Calculated density and lattice parameter a of crystals of the NiAs type

Listed below are the density and lattice parameter a of 16 crystals of the NiAs type. The numbers come from calculations with CHGNet 0.3.0 as the method and the chgnet package as the code. Mean atomic masses were worked out from the formulas and do not depend on the method of calculation.

| crystal | density (g/cm³) | mean atomic mass (u) | a (Å) |
|---|---|---|---|
| VN | 6.221 | 32.47 | 2.7926 |
| TcN | 9.469 | 55.50 | 2.8218 |
| MoN | 8.954 | 54.98 | 2.8721 |
| GaN | 7.006 | 41.87 | 2.9894 |
| VP | 5.128 | 40.96 | 3.0845 |
| NbC | 7.603 | 52.46 | 3.1315 |
| NbAs | 7.695 | 83.91 | 3.3842 |
| HfP | 9.635 | 104.73 | 3.5397 |
| ZrTe | 7.510 | 109.41 | 3.7483 |
| FeSe | 7.000 | 67.41 | 3.8176 |
| CoTe | 8.838 | 93.27 | 3.8980 |
| NiSb | 8.519 | 90.23 | 3.9463 |
| NiTe | 8.391 | 93.15 | 4.0309 |
| GeTe | 6.095 | 100.11 | 4.0997 |
| CrTe | 6.426 | 89.80 | 4.1259 |
| CuBi | 10.405 | 136.26 | 4.4352 |

In most pairs of crystals, the one with the larger lattice parameter a also has the higher mean atomic mass. The lattice parameter a of CrTe is larger than that of ZrTe, 4.1259 Å compared with 3.7483 Å, and still its mean atomic mass is lower: 89.80 u for CrTe, 109.41 u for ZrTe. The 4 crystals that contain nitrogen have a mean lattice parameter a of 2.8690 Å, the others one of 3.7702 Å.